## Calculated formation energy, effective hole mass and minimum direct gap of crystals that contain tin

The formation energy, effective hole mass and minimum direct gap of 12 crystals that contain tin were calculated with VASP at the rVV10 level and are collected in the table.

| crystal | structure | formation energy (eV/atom) | hole mass (mₑ) | minimum direct gap (eV) |
|---|---|---|---|---|
| Si2SnO6 | C2 | -2.3866 | 2.9 | 3.11 |
| HfSnN2F2 | P-4m2 | -1.7292 | 1.6 | 1.49 |
| ZnGeSn2O4 | P4/nmm | -1.3262 | 1.3 | 0.96 |
| CdSn5O6 | Pm | -1.2818 | 1.3 | 1.37 |
| GeSnO2 | Cmc2_1 | -1.2834 | 1.1 | 2.08 |
| SnO | Cmce | -1.3483 | 1.0 | 1.63 |
| CdSnO2 | P4/nmm | -1.1664 | 0.9 | 1.37 |
| ZrSn3S8 | P-3m1 | -0.7867 | 0.7 | 1.37 |
| Si4Sn4Te9S3 | P1 | -0.2259 | 0.7 | 0.97 |
| CdSn5S6 | Pm | -0.5874 | 0.4 | 0.81 |
| Pt2Sn2Se5S3 | Pm | -0.3970 | 0.4 | 0.93 |
| Sn2SeS | Pmn2_1 | -0.5336 | 0.3 | 0.96 |

At the top end, Si2SnO6 reaches a minimum direct gap of 3.11 eV, and at the bottom end CdSn5S6 has 0.81 eV. The minimum direct gap generally runs against the formation energy: where one is higher, the other is usually smaller. The tendency does not hold for ZrSn3S8 against ZnGeSn2O4: the formation energy is higher for ZrSn3S8 (-0.7867 eV/atom against -1.3262 eV/atom), whereas its minimum direct gap is larger (1.37 eV against 0.96 eV). The 5 crystals that contain sulfur have a mean minimum direct gap of 1.01 eV, against 1.72 eV for the rest.